Films that contain silicon: calculated minimum direct gap, electron affinity and ionisation energy

The table below lists the minimum direct gap, electron affinity and ionisation energy of 15 films that contain silicon, which I calculated with PW91 in SIESTA 5.4.2. I used structures that had been relaxed beforehand with PBEsol.

```
crystal,crystal structure,film,minimum direct gap (eV),electron affinity (eV),ionisation energy (eV)
AlInSi2O7(001),–,"9 Å, In at the surface",2.2,2.8,4.98
Si4SbN3O2(110),–,"9 Å, Sb at the surface",1.7,4.1,4.82
SiO2(0001),P3_221,9.1 Å,3.9,4.6,8.45
SiGe(100),I-4m2,"5.9 Å, H-capped",1.5,3.2,4.69
SiGeO4(001),P2_1,7.0 Å,2.8,5.2,7.99
Si3C(100),Pmn2_1,6.7 Å,0.5,4.5,4.65
In2Si2O7(110),C2/m,5.2 Å,2.1,5.2,7.24
Si7Sn(010),Cmm2,"19.0 Å, H-capped",0.4,4.0,4.32
TiSiN2O(010),Cc,5.8 Å,1.9,3.2,5.10
TiSiC2(11-20),P6_3mc,6.4 Å,0.9,3.4,4.19
LaTaSi2O8(100),I-4m2,6.9 Å,3.2,4.0,7.19
Sc2TiSiO7(010),Cm,13.0 Å,3.8,2.3,6.08
Si3GeSn2(100),I-4m2,"8.3 Å, H-capped",1.0,3.5,4.49
Si2N2O(110),–,"9 Å, N at the surface",3.8,3.1,6.74
SnSiO4(110),C222_1,5.1 Å,2.9,5.6,8.27
```

There was a general tendency for a higher ionisation energy to go with a larger minimum direct gap. SiGeO4(001) and Sc2TiSiO7(010) did not fit this. The ionisation energy of SiGeO4(001) was higher (7.99 eV against 6.08 eV), but its minimum direct gap was smaller, 2.8 eV against 3.8 eV. In terms of ionisation energy, SiO2(0001) was at the top with 8.45 eV and TiSiC2(11-20) at the bottom with 4.19 eV.